## Defect formation energy, maximum shift of a host atom and outward shift of the neighbours in a set of point defects in crystals that contain arsenic

We calculated the defect formation energy, maximum shift of a host atom and outward shift of the neighbours of 14 point defects in crystals that contain arsenic with PET-OMat-S in UPET, and the table collects the results.

\begin{tabular}{lrrrrr}
\hline
crystal & crystal structure & defect & defect formation energy (eV) & max. shift of a host atom (Å) & mean outward shift of neighbours (Å) \\
\hline
CdSnAs2 & P-4m2 & Cd vacancy, cell of 31 atoms & 1.6 & 0.41 & -0.4 \\
GaAl3As4 & R3m & Al vacancy (site 3 of 3), −2\% biaxial strain in the (0001) plane, cell of 31 atoms & 3.3 & 0.31 & -0.2 \\
AlIn4SbAs4 & R3m & As vacancy (site 4 of 4), cell of 29 atoms & 2.2 & 0.55 & -0.2 \\
Al3SbAs2 & Imm2 & As vacancy, cell of 29 atoms & 3.7 & 0.37 & -0.2 \\
Al6Sb2As3P & Cm & As vacancy (site 3 of 3), cell of 35 atoms & 3.8 & 0.43 & -0.1 \\
K4Li2AsP & Amm2 & K vacancy (site 2 of 2), −3\% biaxial strain in the (001) plane, cell of 31 atoms & 0.7 & 0.59 & -0.1 \\
Al5As3P2 & R3m & Al vacancy (site 3 of 5), cell of 69 atoms & 4.5 & 0.39 & -0.1 \\
AlInAsP & P3m1 & P vacancy, cell of 35 atoms & 3.1 & 0.93 & -0.1 \\
GaInAsN & R3m & As-on-In antisite, cell of 28 atoms & 2.1 & 0.13 & 0.0 \\
LiCoAs & P4/nmm & As-on-Li antisite, cell of 24 atoms & 1.6 & 0.12 & 0.0 \\
Ca4LiGaAs4 & Cm & Ca vacancy (6-fold site), cell of 29 atoms & 4.2 & 0.34 & 0.1 \\
Al4As3P & Pmm2 & As-on-Al antisite (next to 2 As and 2 P), cell of 32 atoms & 2.3 & 0.18 & 0.1 \\
CuPtAsS2 & Cmc2\_1 & S vacancy (next to 2 Cu and 2 Pt), cell of 29 atoms & 1.7 & 0.63 & 0.3 \\
GaBAsP & P3m1 & As-on-B antisite, cell of 36 atoms & 0.6 & 0.43 & 0.4 \\
\hline
\end{tabular}

The P vacancy in AlInAsP has the largest maximum shift of a host atom in the table, 0.93 Å, and the As-on-Li antisite in LiCoAs the smallest, 0.12 Å. Knowing the defect formation energy of a crystal in this table says little about its maximum shift of a host atom.

The defects considered are neutral. Atoms removed or added are exchanged with the pure elements.